Computed volume per atom and band gap for crystals that contain sulfur

Below are 13 crystals that contain sulfur. Their volume per atom and band gap were calculated with PBE+D2. The program was Quantum ESPRESSO 7.5.

| crystal | volume per atom (Å³) | band gap (eV) |
|---|---|---|
| GeSnS2 (R-3m) | 21.39 | 0.000 |
| MnS (rock salt) | 15.61 | 0.000 |
| NiS (rock salt) | 12.89 | 0.000 |
| FeS (rock salt) | 13.96 | 0.000 |
| FeS (NiAs type) | 11.92 | 0.000 |
| NiS (NiAs type) | 13.00 | 0.000 |
| CdS (rock salt) | 19.50 | 0.215 |
| MoTeS (R3m) | 21.16 | 0.393 |
| Mg2ZnCdS4 (P4mm) | 17.75 | 0.670 |
| Al4TeSe2S (P3m1) | 25.17 | 0.739 |
| ZrS2 (CdI2 type) | 22.49 | 0.819 |
| MoS2 (P6_3/mmc) | 18.25 | 0.912 |
| Rb2S (antifluorite) | 37.85 | 2.084 |

Crystals with a larger volume per atom mostly have a larger band gap as well. Compare GeSnS2 with Mg2ZnCdS4. GeSnS2 has a volume per atom of 21.39 Å³, Mg2ZnCdS4 one of 17.75 Å³. Still, GeSnS2 has a smaller band gap, with 0.000 eV against 0.670 eV. Measured band gaps are usually larger than those calculated with PBE+D2.